## Calculated minimum direct gaps of crystals that contain oxygen

Calculations with mBJ in VASP 6.6.1 have now been completed for 10 crystals that contain oxygen, and the table presents the resulting minimum direct gaps. Before the present calculations, HSE06 had been used to relax the crystal structures. Unlike the other columns, the mean atomic mass was not calculated but derived from the formula.

| crystal | structure | minimum direct gap (eV) | mean atomic mass (u) |
|---|---|---|---|
| CaPb2O5 | C2/c | 1.581 | 66.8 |
| ScNbO4 | I4_1/a | 4.539 | 33.6 |
| LaAlO3 | cubic perovskite | 4.241 | 42.8 |
| Mg5CdO6 | P-6m2 | 3.435 | 27.5 |
| NbBiO4 | P2/c | 2.786 | 61.0 |
| ZrO2 | I4_1/amd | 5.122 | 41.1 |
| LaAuO2 | Pnnm | 3.233 | 92.0 |
| ScAuO2 | R-3m | 2.620 | 68.5 |
| LaLu3Y2O9 | Cm | 5.019 | 65.7 |
| Ag2HgSiTe3O | Cm | 1.234 | 105.4 |

Crystals with a higher mean atomic mass tend to have a smaller minimum direct gap, although the relation is not strict. LaLu3Y2O9 and Mg5CdO6 form an exception: the higher mean atomic mass belongs to LaLu3Y2O9 (65.7 u, compared with 27.5 u), whereas its minimum direct gap (5.019 eV) is larger than that of Mg5CdO6 (3.435 eV). Another exception concerns LaAuO2 and CaPb2O5. With a mean atomic mass of 92.0 u, LaAuO2 exceeds CaPb2O5 (66.8 u) in this respect, but its minimum direct gap (3.233 eV) is larger than that of CaPb2O5 (1.581 eV). The largest minimum direct gap in the table belongs to ZrO2 (5.122 eV), the smallest to Ag2HgSiTe3O (1.234 eV). CaPb2O5 and LaLu3Y2O9 show that a similar mean atomic mass need not imply a similar minimum direct gap: their mean atomic masses are 66.8 u and 65.7 u, their minimum direct gaps 1.581 eV and 5.019 eV.